Below are the minimum optical phonon frequency, Young's modulus, elastic constant C44 and bulk modulus of 15 crystals that contain aluminium, all calculated in UPET 0.3.1 at the PET-OMat-S level.

| crystal | structure | min. optical phonon at Γ (cm⁻¹) | Young's modulus (GPa) | C44 (GPa) | bulk modulus (GPa) |
|---|---|---|---|---|---|
| AlGa6Sb4As3 | R3m | 27.41 | 75 | 27 | 49.6 |
| V3Al3As8 | R3 | 49.50 | 34 | 14 | 49.2 |
| TaAl2Ag | I4/mmm | 51.85 | 118 | 35 | 121.8 |
| Al6Cu3PtRu2 | P4/mmm | 54.88 | 179 | 93 | 149.5 |
| AlInSbN | P3m1 | 57.87 | 51 | 17 | 64.4 |
| Al6Co3PtRu2 | P4/mmm | 62.15 | 227 | 111 | 178.0 |
| Ce2AlCo2As | P4mm | 73.27 | 50 | 5 | 57.7 |
| TiAl2Pt3 | P-3m1 | 76.34 | 135 | 33 | 175.8 |
| Al10CoMo | R-3 | 108.06 | 154 | 60 | 114.9 |
| Nb3Al5 | P4/mmm | 109.48 | 156 | 82 | 136.3 |
| AlCuO2 | R-3m | 146.20 | 194 | 33 | 165.7 |
| NbAlCu2 | P4/mmm | 149.04 | 168 | 114 | 147.0 |
| NbAlNiCu | P4mm | 149.06 | 177 | 114 | 158.8 |
| ScAl2 | cubic Laves | 164.61 | 169 | 70 | 87.6 |
| Sc3AlC | Pm-3m | 182.90 | 190 | 79 | 97.8 |

Mean elastic constant C44: 103 GPa for the 3 crystals that contain niobium, 48 GPa for the rest. Crystals with a higher elastic constant C44 mostly have a higher Young's modulus as well. Nb3Al5 goes against this: its elastic constant C44 is higher than that of AlCuO2 (82 GPa against 33 GPa), yet its Young's modulus is lower (156 GPa against 194 GPa). A further exception concerns NbAlCu2 and Sc3AlC. Although the elastic constant C44 of NbAlCu2 is higher (114 GPa against 79 GPa), its Young's modulus is lower (168 GPa against 190 GPa).